**The refractive index, lattice parameter a, transverse speed of sound and elastic constant C44 of crystals with the cubic perovskite structure compared**

The table below lists the refractive index, lattice parameter a, transverse speed of sound and elastic constant C44 of 6 crystals with the cubic perovskite structure, all calculated with r2SCAN in the unnamed plane-wave code.

```
crystal  long-wavelength refractive index  a (Å)  transverse speed of sound (km/s)  C44 (GPa)
RbCdF3                              1.517  4.415                               2.3       18.4
BaSnO3                              2.085  4.131                               3.8      104.3
BaZrO3                              2.117  4.205                               4.0       90.9
SrTiO3                              2.374  3.907                               4.9      122.1
BaTiO3                              2.458  3.994                               4.4      132.9
PbTiO3                              2.754  3.935                               3.5      108.6
```

As a rule, though not without exceptions, a higher elastic constant C44 goes together with a smaller lattice parameter a in this table. One exception is BaTiO3 compared with SrTiO3. Its elastic constant C44 of 132.9 GPa exceeds the 122.1 GPa of SrTiO3, while its lattice parameter a of 3.994 Å is larger than the 3.907 Å of SrTiO3.